**Values of density of states near the Fermi level and work function in films with (11-20) faces that contain nitrogen**

The density of states near the Fermi level and work function in this table rest on calculations with PBEsol in VASP and cover 7 films with (11-20) faces that contain nitrogen. The crystal structures come from an earlier relaxation with a different method, PBE.

\begin{tabular}{lrrrr}
\hline
crystal & crystal structure & film & DOS within 0.2 eV of the Fermi level (states/eV per atom) & work function (eV) \\
\hline
TaWN2(11-20) & P-6m2 & 8.7 Å & 0.4 & 4.524 \\
MoN(11-20) & WC type & 4.3 Å & 0.7 & 4.166 \\
NbN(11-20) & NiAs type & 8.9 Å & 0.4 & 3.951 \\
NbVN2(11-20) & P3m1 & 9.3 Å & 0.8 & 3.906 \\
Ti2CN(11-20) & R-3m & 9.1 Å & 0.5 & 3.721 \\
ZrTaCN(11-20) & R3m & 9.6 Å & 0.3 & 3.388 \\
ZrHfTi2N4(11-20) & R-3m & 7.8 Å & 0.5 & 3.069 \\
\hline
\end{tabular}

No crystal here exceeds TaWN2(11-20) in work function (4.524 eV), and none falls below ZrHfTi2N4(11-20) (3.069 eV). The density of states near the Fermi level and the work function show no clear relation in this table.